### A table of density and mean nearest-neighbour distance for crystals of three elements

Using SevenNet 0.13.0 with SevenNet-0, the density and mean nearest-neighbour distance were calculated for 10 crystals of three elements. The table below shows what came out. The mean atomic mass is not a result of the calculations. It follows directly from the chemical formula.

| crystal | structure | density (g/cm³) | mean nearest-neighbour distance (Å) | mean atomic mass (u) |
|---|---|---|---|---|
| Ag2BiSb | P-6m2 | 8.94 | 2.87 | 136.62 |
| GePb4C3 | P-43m | 8.63 | 2.42 | 117.18 |
| ZnPtSi2 | P-3m1 | 7.74 | 2.48 | 79.16 |
| Ba2Si3Ge | C222_1 | 4.42 | 2.72 | 71.92 |
| NbCoCu | Imma | 9.06 | 2.52 | 71.80 |
| GaFeCo2 | Heusler | 8.62 | 2.48 | 60.86 |
| HfSi2C3 | P3m1 | 6.17 | 1.94 | 45.12 |
| Al5GaP6 | Cm | 2.59 | 2.38 | 32.54 |
| Al5InN6 | P-3m1 | 5.11 | 2.07 | 27.81 |
| TiAlO3 | R-3 | 4.20 | 1.90 | 24.57 |

Of all the crystals in the table, NbCoCu has the highest density, at 9.06 g/cm³, and Al5GaP6 has the lowest density, at 2.59 g/cm³. As a rule, crystals with a higher density also have a higher mean atomic mass, though the rule does not hold in every case. One exception is given by NbCoCu and GePb4C3, with values of density of 9.06 g/cm³ and 8.63 g/cm³ and values of mean atomic mass of 71.80 u and 117.18 u. Here the crystal with the higher density, NbCoCu, has the lower mean atomic mass. The atoms of GePb4C3 each take up 22.5 Å³, compared with 13.2 Å³ for NbCoCu. This is why GePb4C3 is the less dense crystal even though its atoms are heavier. Density equals the mean atomic mass divided by the volume per atom, and here the larger volume wins. It is instructive to compare Ag2BiSb with NbCoCu. Their density is almost the same (8.94 g/cm³ and 9.06 g/cm³), yet the mean atomic mass is 136.62 u for Ag2BiSb and 71.80 u for NbCoCu.